**Table of maximum shift of a host atom, defect formation energy and outward shift of the neighbours for point defects in crystals that contain silver**

The table below gives the maximum shift of a host atom, defect formation energy and outward shift of the neighbours for 10 point defects in crystals that contain silver, all of them calculated with PBE in Quantum ESPRESSO.

```
crystal     crystal structure                                             defect  max. shift of a host atom (Å)  defect formation energy (eV)  mean outward shift of neighbours (Å)
InAgO2                   R-3m                Ag-on-In antisite, cell of 28 atoms                           0.03                          4.32                                  0.03
LiTa2AgO6                  R3                       Ag vacancy, cell of 39 atoms                           0.11                          0.34                                 −0.01
AgAuTe4                  P2/c                Ag-on-Au antisite, cell of 24 atoms                           0.05                          0.31                                  0.04
Na5Ag3O4               I4/mmm  Na-on-Ag antisite (site 1 of 2), cell of 24 atoms                           0.07                         −1.26                                  0.05
AgBr                rock salt                       Ag vacancy, cell of 31 atoms                           0.11                          0.28                                  0.11
CaAg                     Cmcm                       Ca vacancy, cell of 23 atoms                           0.11                          1.87                                  0.03
Cs2AgSbCl6              Fm-3m                       Cs vacancy, cell of 29 atoms                           0.13                          4.01                                  0.05
AlAgRhRu                F-43m                       Ru vacancy, cell of 31 atoms                           0.26                         −0.67                                 −0.11
Sr2AgAuP2               P-6m2                 P-on-Ag antisite, cell of 24 atoms                           0.08                          0.78                                  0.06
KAgMo2C2                P-6m2                        C vacancy, cell of 23 atoms                           0.08                          0.86                                 −0.06
```

Across this set, the defect formation energy does not follow the maximum shift of a host atom in any clear way. Of the crystals in the table, the Ag-on-In antisite in InAgO2 has the highest defect formation energy, 4.32 eV, and the Na-on-Ag antisite in Na5Ag3O4 has the lowest, −1.26 eV. All defects are neutral, and their energies refer to atoms exchanged with the pure elements.